The elastic constant C11 and band gap of 11 crystals that contain nitrogen were calculated with PBE in Quantum ESPRESSO, and the results are collected in the following table.

| crystal | structure | C11 (GPa) | band gap (eV) |
|---|---|---|---|
| TaN | WC type | 636.70 | 0.00 |
| B2PN | P-4m2 | 496.39 | 0.50 |
| Li2ZrN2 | P-3m1 | 348.71 | 1.72 |
| ZrTiN2 | P4/mmm | 462.69 | 0.00 |
| MoN | WC type | 608.09 | 0.00 |
| ScAlIn2N4 | P3m1 | 221.52 | 0.94 |
| Li3N | P6/mmm | 121.98 | 1.07 |
| RbMgScN2 | P-4m2 | 118.70 | 1.30 |
| VN | rock salt | 615.98 | 0.00 |
| TiTaCN | P4/mmm | 525.00 | 0.00 |
| YGa2N3 | P-3m1 | 320.84 | 1.14 |

Broadly speaking, the crystals with a larger band gap are those with a lower elastic constant C11, though the link is a tendency rather than a rule. A case that runs against it is Li2ZrN2, whose band gap of 1.72 eV exceeds the 1.07 eV of Li3N, while its elastic constant C11 of 348.71 GPa is higher than the value for Li3N, 121.98 GPa. Of all the crystals in the table, TaN has the highest elastic constant C11, 636.70 GPa, and RbMgScN2 the lowest, 118.70 GPa. Whether every crystal in the list can be made is not something these calculations reveal, and some of them exist only on paper.